Using UPET 0.3.1 with PET-OMat-S, the mean nearest-neighbour distance and density were calculated for 14 crystals of four elements, and the results are collected in the table below. The mean atomic mass in the table is not a result of the calculations. It follows directly from the formula of each crystal.

```
crystal,structure,mean nearest-neighbour distance (Å),density (g/cm³),mean atomic mass (u)
AuGe2SbTe5,P3m1,2.95,7.229,122.44
In3TlBi2Sb2,Cm,2.91,6.429,151.29
HgPb3Se2S2,Cm,2.77,6.387,130.53
BaCrTeS,Pmm2,2.72,4.916,87.25
Mn5NiGeSn,Amm2,2.55,8.276,65.59
Ti2CoNiGe2,Pmn2_1,2.45,7.123,59.77
YScInN3,Cmmm,2.31,6.094,48.45
Al6As3P2N,P3m1,2.30,3.149,38.55
TiCr3Al2C2,P3m1,2.16,4.966,35.23
SrCaRu2O6,Fm-3m,2.13,5.769,42.58
Ti5NbC3N3,Cm,2.12,5.589,34.19
MgZnSn2O6,R3,2.06,5.936,42.31
CaZnFe4O8,R3m,2.01,4.605,32.63
Li14P2N6O3,P-3,1.87,2.152,11.65
```

The largest mean nearest-neighbour distance is found for AuGe2SbTe5 and the smallest for Li14P2N6O3, with values of 2.95 Å and 1.87 Å. When the crystals are compared, those with a higher mean atomic mass usually also show a larger mean nearest-neighbour distance, though there may be exceptions. An exception is SrCaRu2O6: its mean atomic mass is higher than that of Al6As3P2N (42.58 u against 38.55 u), yet its mean nearest-neighbour distance is smaller (2.13 Å against 2.30 Å). A further exception is MgZnSn2O6. Its mean atomic mass is higher than that of TiCr3Al2C2 (42.31 u compared with 35.23 u), yet its mean nearest-neighbour distance (2.06 Å) is smaller than that of TiCr3Al2C2 (2.16 Å).